Computed data for crystals that contain lithium: minimum direct gap and mean nearest-neighbour distance

Listed below are the minimum direct gap and mean nearest-neighbour distance of 10 crystals that contain lithium. All values were calculated with PBEsol+D3 in SIESTA.

| crystal | minimum direct gap (eV) | mean nearest-neighbour distance (Å) |
|---|---|---|
| LiIO3 (P6_3) | 2.542 | 1.9355 |
| LiSbS2 (R-3m) | 0.836 | 2.6709 |
| LiInSe2 (R-3m) | 1.010 | 2.7453 |
| LiInS2 (R-3m) | 1.702 | 2.6255 |
| Li2CdSnS4 (I-42m) | 1.891 | 2.3890 |
| LiInO2 (R-3m) | 2.479 | 2.2066 |
| NaLiS2 (P3m1) | 1.093 | 2.4449 |
| LiO (P-62m) | 2.744 | 1.7668 |
| LiGaTe2 (I-42d) | 1.791 | 2.6359 |
| NaLiMg2F6 (Amm2) | 6.855 | 2.0210 |

The crystals with a larger minimum direct gap mostly have a smaller mean nearest-neighbour distance. One exception is LiGaTe2, whose minimum direct gap (1.791 eV) is larger than that of NaLiS2 (1.093 eV) while its mean nearest-neighbour distance (2.6359 Å) is larger than that of NaLiS2 (2.4449 Å). For the 4 crystals that contain sulfur, the mean minimum direct gap is 1.381 eV, compared with 2.904 eV for the rest. Going down the group in LiInO2 2.479 eV, LiInS2 1.702 eV, LiInSe2 1.010 eV, with only one element replaced, the minimum direct gap decreases throughout.